# Crystals with the Heusler structure: minimum optical phonon frequency, lattice parameter a and Fermi velocity

For 12 crystals with the Heusler structure, the minimum optical phonon frequency, lattice parameter a and Fermi velocity are given in the following table. The values were obtained from calculations with PBEsol in the unnamed code.

<table>
<tr><th>crystal</th><th>min. optical phonon at Γ (cm⁻¹)</th><th>a (Å)</th><th>mean Fermi velocity (×10⁵ m/s)</th></tr>
<tr><td>Al2NiRh</td><td>168.6</td><td>5.86</td><td>4.908</td></tr>
<tr><td>AlRu2W</td><td>146.6</td><td>6.07</td><td>2.570</td></tr>
<tr><td>MnGaNi2</td><td>168.6</td><td>5.71</td><td>4.209</td></tr>
<tr><td>Al2CoAu</td><td>108.0</td><td>6.01</td><td>5.131</td></tr>
<tr><td>AlNi2W</td><td>152.4</td><td>5.85</td><td>4.054</td></tr>
<tr><td>AgPd2Sn</td><td>121.1</td><td>6.39</td><td>9.418</td></tr>
<tr><td>FeRu2Si</td><td>225.6</td><td>5.84</td><td>3.190</td></tr>
<tr><td>TaNb2W</td><td>146.4</td><td>6.47</td><td>6.320</td></tr>
<tr><td>Ti2CrPt</td><td>207.2</td><td>6.10</td><td>2.992</td></tr>
<tr><td>Zn2CuAu</td><td>105.8</td><td>6.06</td><td>13.716</td></tr>
<tr><td>CrCo2Ge</td><td>224.4</td><td>5.66</td><td>1.930</td></tr>
<tr><td>VRuGe2</td><td>158.2</td><td>6.06</td><td>4.630</td></tr>
</table>

It can be seen that minimum optical phonon frequency and Fermi velocity mostly run in opposite directions: the crystals with a higher minimum optical phonon frequency usually have a lower Fermi velocity. The trend does not hold everywhere. Compared with AlRu2W, Al2NiRh has a higher minimum optical phonon frequency (168.6 cm⁻¹ against 146.6 cm⁻¹), but its Fermi velocity is higher (4.908 ×10⁵ m/s against 2.570 ×10⁵ m/s). Of all crystals in the table, Zn2CuAu has the highest Fermi velocity, 13.716 ×10⁵ m/s, while CrCo2Ge has the lowest Fermi velocity, 1.930 ×10⁵ m/s.